## Effective hole mass and volume per atom for a set of crystals that contain copper

Below you will find 8 crystals that contain copper with their effective hole mass and volume per atom, all of them computed with r2SCAN in VASP.

| crystal | structure | hole mass (mₑ) | volume per atom (Å³) |
|---|---|---|---|
| ScCu3Se3 | R-3 | 0.34 | 18.518 |
| HfCdCu2S4 | I-42m | 1.35 | 21.062 |
| Cu3AgBr4 | P-43m | 0.67 | 24.381 |
| Cs2CuBiBr6 | Fm-3m | 0.44 | 33.716 |
| CuBr | zinc blende | 0.64 | 22.646 |
| K2CuSb | Cmcm | 1.39 | 32.492 |
| CuCl | wurtzite | 1.18 | 19.235 |
| CdCu2I4 | I-42m | 0.67 | 33.260 |

The smallest effective hole mass belongs to ScCu3Se3, at 0.34 mₑ. The largest belongs to K2CuSb, at 1.39 mₑ. In this table, the volume per atom and the effective hole mass are not related in any clear way. On average, the effective hole mass is 0.58 mₑ for the 3 crystals that contain bromine and 0.99 mₑ for the remaining ones.